## Computed maximum shift of a host atom and defect formation energy for point defects in crystals that contain gallium

Each row of the table is one of 9 point defects in crystals that contain gallium. The columns give the maximum shift of a host atom and defect formation energy. These are results of PET-OMAD-S calculations in UPET 0.3.1.

| crystal | crystal structure | defect | max. shift of a host atom (Å) | defect formation energy (eV) |
|---|---|---|---|---|
| ScAl2GaN4 | Cm | Sc interstitial, cell of 33 atoms | 2.398 | 3.084 |
| SrAl2Ga2 | Imm2 | Ga interstitial, cell of 26 atoms | 1.119 | 1.814 |
| Nb4GaSe8 | F-43m | Ga interstitial, cell of 27 atoms | 0.166 | 1.220 |
| GaIn2Sb3 | P3m1 | Sb-on-In antisite (site 1 of 2), +2% biaxial strain in the (0001) plane, cell of 24 atoms | 0.084 | 0.912 |
| GaCuS2 | Pmn2_1 | Cu vacancy, cell of 31 atoms | 0.118 | 0.561 |
| AlGaInP3 | P3m1 | Ga-on-Al antisite, cell of 24 atoms | 0.004 | 0.360 |
| GaP | rock salt | P-on-Ga antisite, cell of 32 atoms | 0.124 | 0.259 |
| K2Mg3Ga3 | R3m | Mg-on-Ga antisite (next to 4 Ga and 4 K), cell of 32 atoms | 0.075 | -0.016 |
| Mg14GaMo | Amm2 | H interstitial, cell of 33 atoms | 0.063 | -0.463 |

As a rule, a higher defect formation energy goes with a larger maximum shift of a host atom in this table. An exception is the Sb-on-In antisite in GaIn2Sb3. Its defect formation energy of 0.912 eV is higher than the 0.259 eV of the P-on-Ga antisite in GaP. Its maximum shift of a host atom of 0.084 Å is smaller than the 0.124 Å of the P-on-Ga antisite in GaP. Compare the Ga-on-Al antisite in AlGaInP3 with the Mg-on-Ga antisite in K2Mg3Ga3. The defect formation energy is 0.360 eV for the Ga-on-Al antisite in AlGaInP3 and -0.016 eV for the Mg-on-Ga antisite in K2Mg3Ga3. The Ga-on-Al antisite in AlGaInP3 thus has the higher defect formation energy. Its maximum shift of a host atom is nevertheless smaller, with 0.004 Å versus 0.075 Å. This is another exception. The defect energies assume neutral defects. They also assume that atoms go to or come from the pure elements.